### Point defects in crystals that contain sulfur and their defect formation energy, outward shift of the neighbours and density of states near the Fermi level

For 14 point defects in crystals that contain sulfur, the defect formation energy, outward shift of the neighbours and density of states near the Fermi level were calculated with r2SCAN using the unnamed plane-wave code and are given below.

```
crystal        crystal structure                                                     defect  defect formation energy (eV)  mean outward shift of neighbours (Å)  DOS within 0.4 eV of the Fermi level (states/eV per atom)
TaWMoS6                        –  S vacancy (next to 1 Ta and 2 W), sheet, cell of 26 atoms                         3.375                                  0.01                                                      0.390
NbW2S6                         –  S vacancy (next to 1 Nb and 2 W), sheet, cell of 26 atoms                         3.174                                  0.14                                                      0.236
CuAsS                       Pnma                         Cu-on-S antisite, cell of 24 atoms                         2.842                                  0.15                                                      0.165
Co5NiS8                    F-43m                 Co vacancy (6-fold site), cell of 27 atoms                         2.545                                  0.07                                                      0.573
GaCuS2                    Pmn2_1        S vacancy (next to 1 Cu and 3 Ga), cell of 31 atoms                         2.533                                 −0.30                                                      0.216
Hf3As2S3                   P-62m                         As-on-S antisite, cell of 24 atoms                         2.280                                  0.06                                                      0.193
AlGa2In3Te4S4                 Pm           Ga-on-S antisite (site 2 of 4), cell of 28 atoms                         1.914                                 −0.03                                                      0.217
NbPS                        Immm                                P vacancy, cell of 29 atoms                         1.467                                 −0.01                                                      0.433
Zr5S8                       R-3m                  S vacancy (4-fold site), cell of 25 atoms                         1.033                                  0.02                                                      0.374
Cr2FeS4                   spinel                               Fe vacancy, cell of 27 atoms                         0.971                                  0.02                                                      0.215
In2Ni3S2                    R-3m                               Ni vacancy, cell of 27 atoms                         0.716                                 −0.20                                                      0.390
Sc3S2                       R-3m                                S vacancy, cell of 34 atoms                         0.254                                 −0.03                                                      0.778
Sn4TeSe2S5                    Cm           Se-on-S antisite (site 3 of 4), cell of 24 atoms                         0.190                                  0.01                                                      0.091
ZnCuS2                     P-4m2                        Zn-on-Cu antisite, cell of 32 atoms                        −1.386                                  0.05                                                      0.519
```

With 0.778 states/eV per atom, the density of states near the Fermi level of the S vacancy in Sc3S2 is the highest in the table. That of the Se-on-S antisite in Sn4TeSe2S5, 0.091 states/eV per atom, is the lowest. No clear relation between the outward shift of the neighbours and the density of states near the Fermi level is apparent in this table.